This covers 10 crystals of space group I4/mmm. For each one the table gives maximum zone-centre phonon frequency without LO shift, Young's modulus and volume per atom, calculated with rigid-ion Morse in LAMMPS.

```
crystal   max. phonon at Γ, no LO shift (cm⁻¹)  Young's modulus (GPa)  volume per atom (Å³)
Mg5Zn2O7                                   697                    260                  9.39
Mg4ZnO5                                    683                    257                  9.43
Ba3Sn2O7                                   674                    151                 15.41
Mg4MnO5                                    683                    237                  9.81
Sr2TiO4                                    691                    149                 13.84
CaZn2O3                                    681                    131                 10.97
Sr2SiO4                                    798                    143                 12.49
Sr3Al2O6                                   746                     98                 13.05
Ba2SnO4                                    681                    126                 16.36
Ca4ZnO5                                    698                    174                 12.90
```

Crystals with a higher Young's modulus mostly have a smaller volume per atom. It's a tendency, not a rule. Ba3Sn2O7 and CaZn2O3 go against this. Ba3Sn2O7 has the higher Young's modulus of the two (151 GPa against 131 GPa), but its volume per atom is larger: 15.41 Å³ against 10.97 Å³. I split the table. The 3 crystals that contain magnesium average 9.54 Å³ in volume per atom. The remaining ones average 13.57 Å³.